Each row of the table is one of 11 films that contain silicon. The columns give the mean nearest-neighbour distance and surface energy from PET-OMAD-S calculations. UPET was used for all of them.

| crystal | crystal structure | film | mean nearest-neighbour distance (Å) | surface energy (J/m²) |
|---|---|---|---|---|
| ScNbSi2(010) | Pmc2_1 | 5.2 Å | 2.51 | 1.92 |
| Si4GeC3(010) | Cm | 4.8 Å | 1.90 | 1.50 |
| MgSiN2(11-20) | P3m1 | 9.3 Å | 1.77 | 0.92 |
| TaSi2(0001) | P6_422 | 10.9 Å | 2.55 | 2.26 |
| ZrCuSiAs(100) | P4/nmm | 7.3 Å | 2.48 | 1.67 |
| HfSiC2(11-20) | R3m | 4.9 Å | 1.92 | 1.74 |
| LiSi2N3(110) | Cmc2_1 | 13.8 Å | 1.75 | 1.75 |
| Pt2SiGe(100) | Pmma | 5.0 Å | 2.44 | 0.72 |
| SiGe2Pb3(11-20) | P3m1 | 4.5 Å | 2.70 | 0.54 |
| MoSiC2(10-10) | P6_3mc | 5.4 Å | 1.85 | 1.75 |
| LaRuSi3(100) | I4mm | 6.4 Å | 2.50 | 1.23 |

Of all crystals in the table, SiGe2Pb3(11-20) has the largest mean nearest-neighbour distance, at 2.70 Å. The smallest mean nearest-neighbour distance belongs to LiSi2N3(110), at 1.75 Å. There is no clear tendency linking the mean nearest-neighbour distance to the surface energy here. ScNbSi2(010) and LaRuSi3(100) have nearly the same mean nearest-neighbour distance: 2.51 Å and 2.50 Å. Their surface energy differs clearly: 1.92 J/m² against 1.23 J/m².